# Calculated band gaps of crystals of three elements

For this exercise, 18 crystals of three elements were calculated with PBE+D3(BJ) in CP2K, and the table gives their band gaps. The crystal structures used here had been relaxed beforehand with PBEsol. No calculation is needed for the mean atomic mass, which is determined by the formula alone.

| crystal | structure | band gap (eV) | mean atomic mass (u) |
|---|---|---|---|
| BNO4 | I-4 | 6.50 | 14.8 |
| NaLi2S3 | Amm2 | 0.18 | 22.2 |
| SnSiO4 | Cmmm | 2.11 | 35.1 |
| ZnGeN2 | P2_1/c | 1.72 | 41.5 |
| Ga3InO6 | Cm | 1.69 | 42.0 |
| SrSnO3 | Imma | 1.87 | 50.9 |
| AlInP2 | Cm | 1.64 | 50.9 |
| Sr2ZnN2 | I4/mmm | 0.83 | 53.7 |
| K2ICl | P4/mmm | 4.35 | 60.1 |
| GaAlAs2 | F-43m | 0.84 | 61.6 |
| AlCuSe2 | I-42d | 0.93 | 62.1 |
| Mg2AsI | R3m | 0.70 | 62.6 |
| AlAuO2 | P3m1 | 0.00 | 64.0 |
| Cs2SiP2 | Ibam | 1.24 | 71.2 |
| Ba2ZnN2 | I4/mmm | 0.42 | 73.6 |
| In6AsP5 | C222 | 0.48 | 76.6 |
| GaAgSe2 | I-42d | 0.27 | 83.9 |
| SrZn2Sb2 | P-3m1 | 0.00 | 92.4 |

Here the mean atomic mass and the band gap tend to move in opposite directions. A case that runs against it is Cs2SiP2, whose mean atomic mass of 71.2 u exceeds the 22.2 u of NaLi2S3, while its band gap of 1.24 eV is larger than the value for NaLi2S3, 0.18 eV.

Band gaps calculated with PBE+D3(BJ) are usually smaller than measured ones.